A table of Poisson's ratio, minimum optical phonon frequency and Young's modulus for crystals of space group P3m1

Here are 10 crystals of space group P3m1, each with its Poisson's ratio, minimum optical phonon frequency and Young's modulus as calculated with PET-MAD-S 1.6 in UPET 0.3.1.

```
crystal,Poisson's ratio,min. optical phonon at Γ (cm⁻¹),Young's modulus (GPa)
Al2GaSbP2,0.264,62.9,97.06
Mg4TeSe3,0.339,36.5,42.64
AlGa2As2N,0.295,59.2,111.18
B3P2N,0.209,211.1,354.56
Al3CuPt,0.234,124.9,200.06
Zn2HgTe2Se,0.311,26.8,52.53
ScAl5N6,0.291,84.1,230.46
AlWC2,0.370,220.8,123.80
Hg3TeSeS,0.365,17.5,35.60
Zr2MoCN2,0.288,104.5,312.04
```

On the whole, the Young's modulus and the minimum optical phonon frequency rise together, though not in every case. Compare Zr2MoCN2 and AlWC2. The Young's modulus is 312.04 GPa for Zr2MoCN2 and 123.80 GPa for AlWC2, so Zr2MoCN2 has the higher Young's modulus. Still, its minimum optical phonon frequency of 104.5 cm⁻¹ is lower than the 220.8 cm⁻¹ of AlWC2. AlWC2 has the highest minimum optical phonon frequency in the table, at 220.8 cm⁻¹. Hg3TeSeS has the lowest minimum optical phonon frequency, at 17.5 cm⁻¹. Averaged over the 3 crystals that contain selenium, the minimum optical phonon frequency is 26.9 cm⁻¹. For the others it is 123.9 cm⁻¹.